Using VASP 6.6.1 at the G0W0@PBE level, we obtain the minimum direct gaps for 7 crystals of space group P-3m1 that contain oxygen. The table below summarizes them. We take the crystal structures from relaxations carried out beforehand with PBE. The mean atomic mass does not come from the calculations. It follows directly from the formula. These calculations leave open whether each of the crystals can actually be made, and some are known only on paper.

| crystal | minimum direct gap (eV) | mean atomic mass (u) |
|---|---|---|
| NaLiNb2O4 | 2.388 | 34.97 |
| NaLiTa2O4 | 2.425 | 56.98 |
| CsAu3O2 | 3.366 | 125.97 |
| NaLiV2O4 | 1.732 | 24.48 |
| AlGaAg2O4 | 3.303 | 47.06 |
| HfAl2CdO6 | 3.332 | 44.09 |
| Zr2HfO6 | 5.055 | 50.77 |

For the minimum direct gap, Zr2HfO6 marks the upper end of the table at 5.055 eV, and NaLiV2O4 marks the lower end at 1.732 eV. On the whole, the mean atomic mass grows with the minimum direct gap, although the trend admits exceptions. HfAl2CdO6 and NaLiTa2O4 depart from the trend. With a minimum direct gap of 3.332 eV, HfAl2CdO6 exceeds NaLiTa2O4 (2.425 eV), yet the mean atomic mass of HfAl2CdO6, 44.09 u, is lower than that of NaLiTa2O4, 56.98 u. A mean minimum direct gap of 2.182 eV characterizes the 3 crystals that contain sodium, compared with 3.764 eV for the others. A near match in minimum direct gap between CsAu3O2 (3.366 eV) and HfAl2CdO6 (3.332 eV) does not carry over to the mean atomic mass, which is 125.97 u for the one and 44.09 u for the other.